**Values of shear modulus and mean nearest-neighbour distance in crystals of three elements**

Here are 11 crystals of three elements with their shear modulus and mean nearest-neighbour distance. The values were calculated with PET-OMAD-S, using UPET. I should add that the mean atomic mass was not calculated in the runs. You get it from the formula alone.

```
crystal   structure  shear modulus (GPa)  mean atomic mass (u)  mean nearest-neighbour distance (Å)
GaAuTe2        R-3m                28.58                130.47                                2.863
La6MgIn      P4/mmm                12.97                121.57                                3.510
RbInTe2      I4/mcm                 9.16                113.87                                3.038
InCu2Au       P-3m1                24.13                109.72                                2.671
CuAgI2        P-4m2                 9.19                106.30                                2.641
SrCaTe2      P4/mmm                23.10                 95.72                                3.231
W4MoN5        P-6m2               116.53                 90.13                                2.172
Nb4AsP3          C2                88.92                 67.43                                2.525
Al2GaAs3     Cmc2_1                35.48                 58.08                                2.453
TaSbO5         Cmmm                55.49                 54.67                                1.905
AlGaF6          R-3                50.78                 26.34                                1.825
```

The shear modulus is highest for W4MoN5 (116.53 GPa) and lowest for RbInTe2 (9.16 GPa). The mean nearest-neighbour distance and the shear modulus mostly move in opposite directions here, with a larger mean nearest-neighbour distance usually meaning a lower shear modulus. The tendency does not hold for GaAuTe2 and CuAgI2. Although GaAuTe2 has a larger mean nearest-neighbour distance (2.863 Å against 2.641 Å), its shear modulus (28.58 GPa) is higher than that of CuAgI2 (9.19 GPa). The 3 crystals that contain indium have a mean shear modulus of 15.42 GPa, the others one of 51.01 GPa.